The table holds 15 crystals of two elements. It lists their formation energy and density of states near the Fermi level. VASP was used to compute these with PBE. The mean atomic mass is a property of the formula. The calculations do not produce it.

| crystal | formation energy (eV/atom) | mean atomic mass (u) | DOS within 0.2 eV of the Fermi level (states/eV per atom) |
|---|---|---|---|
| LiMg (CsCl type) | -0.0660 | 15.62 | 0.414 |
| Si4C (Cm) | 0.1335 | 24.87 | 0.074 |
| Al5Co (P4/mmm) | -0.1955 | 32.31 | 0.435 |
| TiAl (CsCl type) | -0.2672 | 37.42 | 1.184 |
| Al2Co (P2/m) | -0.3332 | 37.63 | 0.537 |
| AlNi (Amm2) | -0.4694 | 42.84 | 0.499 |
| MoP4 (C2/c) | -0.3596 | 43.97 | 0.092 |
| Si4Ge3 (C2/m) | 0.3858 | 47.18 | 0.340 |
| TiGe (rock salt) | -0.4722 | 60.25 | 0.320 |
| Mo2C (P-31m) | -0.1679 | 67.97 | 0.680 |
| AgMo3 (Pm-3n) | 0.3901 | 98.93 | 0.751 |
| ZrAg2 (I4/mmm) | -0.0623 | 102.32 | 0.573 |
| YCd3 (Fm-3m) | -0.2824 | 106.53 | 0.341 |
| Pt2B (P6_3/mmc) | -0.1821 | 133.66 | 0.576 |
| GePb7 (P-43m) | 0.2641 | 190.38 | 0.297 |

The formation energy ranges from -0.4722 eV/atom to 0.3901 eV/atom. The low end is TiGe. The high end is AgMo3. The mean atomic mass and the formation energy seem unrelated in this set. The 4 crystals that contain aluminium have a mean formation energy of -0.3163 eV/atom. The remaining crystals average -0.0381 eV/atom.